Using r2SCAN in VASP, density and extinction coefficient at 589 nm were calculated for 12 crystals of space group Cm, and the table gives the results.

| crystal | density (g/cm³) | extinction coefficient at 589 nm |
|---|---|---|
| Cu2GeS3 | 4.426 | 0.809 |
| Cu2HgGeTeS3 | 5.906 | 1.123 |
| Ag4TeSeS4 | 6.381 | 1.652 |
| BaSrBi2O6 | 7.594 | 0.604 |
| CaNbVO6 | 3.973 | 0.000 |
| BaSrP2O6 | 4.082 | 0.578 |
| ScInC3N6 | 3.655 | 0.001 |
| BaSrSb2O6 | 6.337 | 0.523 |
| Al2AsN | 3.772 | 0.000 |
| LuScC3N6 | 4.444 | 0.000 |
| YScC3N6 | 3.229 | 0.000 |
| Ag4TeSe3S2 | 6.828 | 2.398 |

The density and the extinction coefficient at 589 nm tend to rise together: a crystal whose density is higher usually has a higher extinction coefficient at 589 nm. BaSrSb2O6 runs against this: its density is higher than that of Cu2GeS3 (6.337 g/cm³ against 4.426 g/cm³), yet its extinction coefficient at 589 nm, 0.523, is lower than the 0.809 of Cu2GeS3. A mean extinction coefficient at 589 nm of 1.724 belongs to the 3 crystals that contain tellurium. For the remaining crystals it is 0.279.